### Table of elastic constant C33, bulk modulus and elastic constant C13 for crystals that contain aluminium

The table lists the elastic constant C33, bulk modulus and elastic constant C13 of 13 crystals that contain aluminium, calculated with PBE+D3 in CP2K.

| crystal | C33 (GPa) | bulk modulus (GPa) | C13 (GPa) |
|---|---|---|---|
| Al2GePbI2 (P3m1) | 35.7 | 26.55 | 12.58 |
| Al2TeSe2 (R-3m) | 40.3 | 38.40 | 13.87 |
| AlInCu2Te4 (I-4) | 71.3 | 53.40 | 43.70 |
| Al2SbAs (R3m) | 121.3 | 58.97 | 29.76 |
| AlBSbN (P-6m2) | 31.0 | 63.53 | 6.44 |
| Al3SbAsP (P3m1) | 135.7 | 65.28 | 32.77 |
| AlBAsN (P-6m2) | 26.5 | 71.10 | 3.59 |
| AlInP2 (R3m) | 142.2 | 72.07 | 38.49 |
| AlBSbAs (R3m) | 189.4 | 77.40 | 31.51 |
| Al3AsP2 (P3m1) | 159.4 | 79.00 | 39.06 |
| GaAlAs2 (P4/mmm) | 153.2 | 79.73 | 41.91 |
| Al2PN (R3m) | 284.2 | 111.94 | 56.64 |
| GaAlN2 (P4/mmm) | 389.0 | 240.49 | 165.98 |

GaAlN2 has the highest bulk modulus in the table, at 240.49 GPa, and Al2GePbI2 the lowest, at 26.55 GPa. Crystals with a higher elastic constant C33 mostly have a higher bulk modulus as well. The trend fails for AlInCu2Te4 against AlBAsN: AlInCu2Te4 leads in elastic constant C33 (71.3 GPa against 26.5 GPa), but its bulk modulus is lower (53.40 GPa against 71.10 GPa). The mean bulk modulus is 121.77 GPa over the 4 crystals that contain nitrogen and 61.20 GPa over the others. Calculations of this kind do not show whether all of these crystals can be made, and some of them exist only on paper.